This memo reports formation energy, density of states near the Fermi level and volume per atom for 9 crystals that contain arsenic. All values come from r2SCAN+D3(BJ) calculations in GPAW.

\begin{tabular}{lrrr}
\hline
crystal & formation energy (eV/atom) & DOS within 0.2 eV of the Fermi level (states/eV per atom) & volume per atom (Å³) \\
\hline
SiAs2C (Pmn2\_1) & 0.5396 & 0.052 & 16.94 \\
As2TeC2 (P-3m1) & 0.8219 & 0.211 & 16.28 \\
Li2CuAs (Heusler) & -0.3825 & 0.271 & 12.93 \\
AlAs (rock salt) & -0.2756 & 0.343 & 17.96 \\
NbAlAs2Cl2 (P2/m) & -0.5961 & 0.365 & 20.69 \\
AsS (NiAs type) & 0.2922 & 0.434 & 18.34 \\
NbAlAs2Br2 (P2/m) & -0.4218 & 0.452 & 23.15 \\
AsS (rock salt) & 0.1915 & 0.587 & 18.44 \\
AsS (zinc blende) & 0.5558 & 0.601 & 25.39 \\
\hline
\end{tabular}

A larger volume per atom usually goes with a higher density of states near the Fermi level in this set. One exception is SiAs2C compared with Li2CuAs. Its volume per atom is larger (16.94 Å³ against 12.93 Å³), while its density of states near the Fermi level is lower (0.052 states/eV per atom against 0.271 states/eV per atom).